## Band gap, formation energy and mean nearest-neighbour distance of crystals of three elements, calculated values

The table below gives the band gap, formation energy and mean nearest-neighbour distance of 10 crystals of three elements, as calculated with BLYP+D3 in SIESTA 5.4.2.

| crystal | structure | band gap (eV) | formation energy (eV/atom) | mean nearest-neighbour distance (Å) |
|---|---|---|---|---|
| Sr2I3Br | P3m1 | 4.029 | −2.382 | 3.2481 |
| Al2InBi3 | P3m1 | 0.000 | −0.149 | 2.8280 |
| ZnCd2Te3 | Cm | 0.593 | −0.418 | 2.7601 |
| MgZnSe2 | Pca2_1 | 2.140 | −1.147 | 2.5049 |
| MgGeAs2 | Pna2_1 | 0.618 | −0.451 | 2.5012 |
| MgGeP2 | Pna2_1 | 1.396 | −0.518 | 2.4040 |
| Zn2PBr | R3m | 0.000 | −0.533 | 2.3932 |
| Ca4ClF7 | Pm | 5.986 | −4.051 | 2.3147 |
| Zn5TeC2 | P-62m | 0.162 | 0.262 | 2.1097 |
| MgGeN2 | Pna2_1 | 2.529 | −0.902 | 1.9519 |

The band gap decreases at every step of the series MgGeN2 2.529 eV, MgGeP2 1.396 eV, MgGeAs2 0.618 eV, in which a single element is replaced by the next one down its group. The formation energy generally decreases as the band gap increases. Where the band gap is larger, the formation energy is for the most part lower. Compare ZnCd2Te3 and Zn2PBr: the band gap is larger for ZnCd2Te3 (0.593 eV against 0.000 eV), whereas the formation energy of ZnCd2Te3 is higher (−0.418 eV/atom against −0.533 eV/atom). This does not follow the tendency.